Net spin moment per atom and maximum zone-centre phonon frequency without LO shift of crystals of space group P4/mmm

What follows are calculated net spin moment per atom and maximum zone-centre phonon frequency without LO shift for 6 crystals of space group P4/mmm. I did the calculations in VASP 6.6.1 at the PBE level. Keep in mind that the mean atomic mass is not a computed result. It is fixed by the composition.

| crystal | mean atomic mass (u) | net moment per atom (μB) | max. phonon at Γ, no LO shift (cm⁻¹) |
|---|---|---|---|
| Al2CoPt | 77 | 0.193 | 402.01 |
| Al2CoAg | 55 | 0.135 | 339.62 |
| Fe2CoAu | 92 | 1.814 | 238.26 |
| ScTaCo2 | 86 | 0.461 | 255.64 |
| FeGe2 | 67 | 0.054 | 289.20 |
| Co2RhW | 101 | 0.171 | 240.98 |

Al2CoPt comes out on top in maximum zone-centre phonon frequency without LO shift at 402.01 cm⁻¹, while Fe2CoAu sits at the bottom with 238.26 cm⁻¹. Where the maximum zone-centre phonon frequency without LO shift is higher, the mean atomic mass is mostly lower. I'd point out Al2CoPt and Al2CoAg as a counterexample. Al2CoPt has a maximum zone-centre phonon frequency without LO shift of 402.01 cm⁻¹ and Al2CoAg one of 339.62 cm⁻¹, while their mean atomic masses are 77 u and 55 u, so the mean atomic mass of Al2CoPt is higher.